## Computed substitution energy, density of states near the Fermi level and distance to the site's neighbours for chlorine-doped crystals

Using the unnamed code at the PBEsol level, the substitution energy, density of states near the Fermi level and distance to the site's neighbours were worked out for 11 chlorine-doped crystals, as the table shows.

```
crystal     crystal structure                                                               defect  substitution energy (eV)  DOS within 0.4 eV of the Fermi level (states/eV per atom)  mean distance to neighbours (Å)
NbVIr2O8                 Pmmm                                           Cl-doped, cell of 24 atoms                       3.7                                                       0.44                             2.29
WC                       Immm  Cl-doped, −1.5% biaxial strain in the (110) plane, cell of 32 atoms                       2.9                                                       0.51                             2.47
TiS                   WC type                                           Cl-doped, cell of 54 atoms                       1.4                                                       0.32                             2.48
NbW2S6                      –                                    Cl-doped, sheet, cell of 45 atoms                      -0.3                                                       0.31                             2.49
CuAsS                    Pnma                                           Cl-doped, cell of 24 atoms                       0.4                                                       0.21                             2.51
K2TiWO6                  Amm2                                           Cl-doped, cell of 30 atoms                       1.9                                                       0.04                             2.53
TiPtTe2Se2                  –                                    Cl-doped, sheet, cell of 24 atoms                      -0.9                                                       0.52                             2.57
La2CuO4                I4/mmm                                           Cl-doped, cell of 35 atoms                       1.5                                                       0.11                             2.66
Ag4TeSe5                 I4/m                                           Cl-doped, cell of 30 atoms                      -0.6                                                       0.42                             2.82
PdTe                NiAs type                                           Cl-doped, cell of 32 atoms                       0.3                                                       0.52                             2.84
Th3YP8                     Pm                                           Cl-doped, cell of 24 atoms                      -2.0                                                       0.18                             3.02
```

Broadly, the crystals with the larger distances to the site's neighbours were those with the lower substitution energies. A counterexample came from Cl-doped La2CuO4 and Cl-doped NbW2S6: with 2.66 Å the distance to the site's neighbours of Cl-doped La2CuO4 was larger than the 2.49 Å of Cl-doped NbW2S6, but its substitution energy of 1.5 eV was higher than -0.3 eV. For the 3 crystals that contain oxygen, the average substitution energy was 2.4 eV. The remaining crystals averaged 0.1 eV. Here the defects were neutral. Atoms added or removed were exchanged with the pure elements, and the energies reflect that.